For 6 crystals that contain arsenic, we calculated the volume per atom, longitudinal speed of sound, Debye temperature and estimated Vickers hardness with r2SCAN, using the unnamed code. The results are collected in the table below.

\begin{tabular}{lrrrr}
\hline
crystal & volume per atom (Å³) & longitudinal speed of sound (km/s) & elastic Debye temperature (K) & estimated Vickers hardness (GPa) \\
\hline
In5AsP3N (Imm2) & 23.845 & 4.8 & 296 & 5.2 \\
Ga3AlAs4 (P-4m2) & 22.784 & 5.3 & 361 & 7.1 \\
Al2In2AsP3 (Cmm2) & 23.566 & 5.7 & 368 & 6.1 \\
In6Sb3As2P (P3m1) & 31.314 & 3.9 & 224 & 3.7 \\
AlGa2In3As6 (P31m) & 25.586 & 4.6 & 292 & 5.3 \\
Al3In3Sb2AsP3 (Pmm2) & 26.076 & 5.0 & 311 & 5.2 \\
\hline
\end{tabular}

As a rule, the volume per atom tends to be smaller where the estimated Vickers hardness is higher. Against the tendency, the volume per atom of AlGa2In3As6 is larger than that of In5AsP3N (25.586 Å³ against 23.845 Å³), even though AlGa2In3As6 has the higher estimated Vickers hardness (5.3 GPa against 5.2 GPa). In6Sb3As2P has the largest volume per atom in the table, 31.314 Å³, and Ga3AlAs4 the smallest, 22.784 Å³.